A table of maximum zone-centre phonon frequency without LO shift and minimum optical phonon frequency for crystals of space group Cm

The table below lists the maximum zone-centre phonon frequency without LO shift and minimum optical phonon frequency of 8 crystals of space group Cm, all calculated with Stillinger-Weber in LAMMPS 22 Jul 2025.

| crystal | max. phonon at Γ, no LO shift (cm⁻¹) | min. optical phonon at Γ (cm⁻¹) |
|---|---|---|
| Cd2HgSeS2 | 364.9 | 80 |
| Zn3HgTe2SeS | 403.5 | 77 |
| Zn5Te3Se2 | 314.7 | 70 |
| Cd3HgTeS3 | 362.5 | 60 |
| ZnCdHg4Se6 | 293.3 | 52 |
| Hg4Se3S | 331.3 | 47 |
| ZnCd6Te6S | 343.7 | 46 |
| Zn2Cd3HgTe6 | 259.3 | 45 |

The highest maximum zone-centre phonon frequency without LO shift in this table is that of Zn3HgTe2SeS, 403.5 cm⁻¹, while the lowest is that of Zn2Cd3HgTe6, 259.3 cm⁻¹. As a rule, crystals with a higher maximum zone-centre phonon frequency without LO shift also have a higher minimum optical phonon frequency, though there are exceptions.

Compared with Zn5Te3Se2, ZnCd6Te6S has the higher maximum zone-centre phonon frequency without LO shift (343.7 cm⁻¹ against 314.7 cm⁻¹), yet its minimum optical phonon frequency of 46 cm⁻¹ is lower than the 70 cm⁻¹ of Zn5Te3Se2. The maximum zone-centre phonon frequency without LO shift of Cd2HgSeS2 is 364.9 cm⁻¹, very close to the 362.5 cm⁻¹ of Cd3HgTeS3. Their minimum optical phonon frequency, on the other hand, is quite different, at 80 cm⁻¹ and 60 cm⁻¹. If we pick out the 5 crystals that contain sulfur, their average maximum zone-centre phonon frequency without LO shift is 361.2 cm⁻¹. For the others, it is 289.1 cm⁻¹.